The density, transverse speed of sound and bulk modulus shown below were not measured but calculated, with MACE-MPA-0 in MACE, for 16 crystals of space group R3m.

```
crystal      density (g/cm³)  transverse speed of sound (km/s)  bulk modulus (GPa)
CuAgIBr                  5.3                              1.24                  34
Li2Ag                    3.8                              1.53                  30
GdTlTeSe                 7.1                              1.59                  30
Mg6CdTe5Se2              3.8                              1.87                  39
Ga2In3Sb5                5.4                              1.92                  44
Zn2Cd2HgS5               5.0                              1.94                  55
MgAlGaSe4                4.2                              1.94                  39
CsLiTaNbO6               6.0                              2.05                  88
CaZnO2                   3.8                              2.37                  88
Fe2Co2Ni                 8.4                              2.39                 158
ScAlSb2O6                5.0                              2.72                  93
MgZnS2                   2.9                              2.85                  63
HfMoCN                  11.3                              3.18                 242
Mg4Zn3O7                 4.9                              4.10                 161
HfTa2NbC4               12.3                              4.14                 344
Si9C5                    3.0                              4.78                 145
```

The bulk modulus of Fe2Co2Ni (158 GPa) is almost equal to that of Mg4Zn3O7 (161 GPa), and yet their values of transverse speed of sound are clearly apart: 2.39 km/s for Fe2Co2Ni and 4.10 km/s for Mg4Zn3O7. There is a clear trend between the bulk modulus and the transverse speed of sound. On the whole, the crystals with a higher bulk modulus also show a higher transverse speed of sound. Not every pair follows the trend, however. HfMoCN has a higher bulk modulus than Si9C5, with 242 GPa compared with 145 GPa, but its transverse speed of sound of 3.18 km/s is lower than the 4.78 km/s of Si9C5. If we separate the crystals that contain carbon from the others, we find a mean bulk modulus of 244 GPa for these 3 and 71 GPa for the remaining ones.